# Calculated band gap on the k-point mesh, net spin moment per atom and volume per atom for crystals of space group C2/m

In this experiment 10 crystals of space group C2/m were calculated with PBE+U in VASP, and their band gap on the k-point mesh, net spin moment per atom and volume per atom are set out below. A gap below 0.1 eV counts as zero. The column of mean atomic mass derives from the formula alone, not from the calculations.

```
crystal      gap on the k-point mesh (eV)  net moment per atom (μB)  volume per atom (Å³)  mean atomic mass (u)
CaV4Fe3O12                           0.75                     0.200                 10.54                  30.2
VMnCoO4                              1.59                     0.286                 12.25                  32.7
Sr5Cr4NiO14                          0.00                     0.417                 13.48                  38.7
Ti4Ni2O9F2                           2.46                     0.235                 13.61                  28.9
Ba3Ta2CrO9                           1.14                     0.267                 14.33                  64.7
SrV4O8                               0.87                     0.154                 14.36                  32.3
Ba2GdRuO6                            0.37                     0.000                 15.16                  62.9
Tl2CoAgF6                            0.00                     0.200                 16.06                  69.0
KLaMnO3                              0.85                     0.000                 16.77                  46.8
KCoW2O8                              1.50                     0.000                 17.50                  49.5
```

Sorting the table by volume per atom shows the net spin moment per atom decreasing for the most part. Ba3Ta2CrO9 and CaV4Fe3O12 do not fit the pattern. With 14.33 Å³, Ba3Ta2CrO9 has a larger volume per atom than CaV4Fe3O12 with 10.54 Å³, yet the net spin moment per atom of Ba3Ta2CrO9 (0.267 μB) is larger than that of CaV4Fe3O12 (0.200 μB). For Sr5Cr4NiO14 and Ti4Ni2O9F2 the volume per atom is nearly equal (13.48 Å³, 13.61 Å³), while the net spin moment per atom differs markedly (0.417 μB, 0.235 μB).